**Band gap and effective hole mass of crystals that contain arsenic: calculated values**

The table lists the calculated band gap and effective hole mass of 11 crystals that contain arsenic, obtained at the GLLB-SC level with GPAW. The atomic positions and cells came from an earlier relaxation with PBEsol.

| crystal | structure | band gap (eV) | hole mass (mₑ) |
|---|---|---|---|
| Ca2Mg2As2IBr | Pmm2 | 2.8 | 1.8 |
| Al2GaAsP2 | P3m1 | 2.4 | 0.3 |
| Ca6AsPN2 | P4/mmm | 2.3 | 0.3 |
| Li3As | P6/mmm | 2.3 | 0.7 |
| TaAsO4 | Cmmm | 1.9 | 1.8 |
| BaCa2As2 | Cmc2_1 | 1.9 | 0.5 |
| BeSiAs2 | I-42d | 1.7 | 0.2 |
| Al2SbAs | Pmn2_1 | 1.6 | 0.4 |
| Ga3AlAs4 | P-43m | 1.5 | 0.2 |
| B3BiSbAs | P3m1 | 0.6 | 0.2 |
| SrZnCdAs2 | P3m1 | 0.5 | 0.1 |

Where the band gap was larger, the effective hole mass was usually larger too. A counterexample came from Al2GaAsP2 and TaAsO4: with 2.4 eV the band gap of Al2GaAsP2 was larger than the 1.9 eV of TaAsO4, but its effective hole mass of 0.3 mₑ was smaller than 1.8 mₑ.

Whether every one of these crystals could be made was not something the calculations could answer. Some were known only on paper.